The table below lists the mean nearest-neighbour distance, density and longitudinal speed of sound of 10 crystals that contain arsenic, all calculated with MACE-MPA-0 in MACE 0.3.16.

\begin{tabular}{lrrr}
\hline
crystal & mean nearest-neighbour distance (Å) & density (g/cm³) & longitudinal speed of sound (km/s) \\
\hline
Al3SbAs2 (Imm2) & 2.5032 & 3.871 & 5.297 \\
GaB5Sb3As3 (Cm) & 2.1742 & 5.641 & 5.276 \\
Na6BiAs (P4/mmm) & 3.1776 & 3.423 & 3.137 \\
Al2GaSb2As (Cm) & 2.5529 & 4.450 & 4.514 \\
InAs (zinc blende) & 2.6827 & 5.300 & 3.881 \\
Al5As4P (R3m) & 2.4461 & 3.390 & 6.331 \\
Ga7InAs8 (Pm) & 2.4961 & 5.098 & 4.384 \\
GaIn2As2P (Cm) & 2.5147 & 4.989 & 4.363 \\
Li4Zn4As3P (P-43m) & 2.5375 & 4.352 & 5.045 \\
Sr2Pd4SbAs2P (P4mm) & 2.7026 & 7.253 & 3.848 \\
\hline
\end{tabular}

Crystals with a larger mean nearest-neighbour distance tend to have a lower longitudinal speed of sound, although the trend is not without exceptions. A case that does not fit is the comparison of Al2GaSb2As (mean nearest-neighbour distance 2.5529 Å, longitudinal speed of sound 4.514 km/s) with GaIn2As2P (mean nearest-neighbour distance 2.5147 Å, longitudinal speed of sound 4.363 km/s), where the larger mean nearest-neighbour distance is accompanied by a higher longitudinal speed of sound.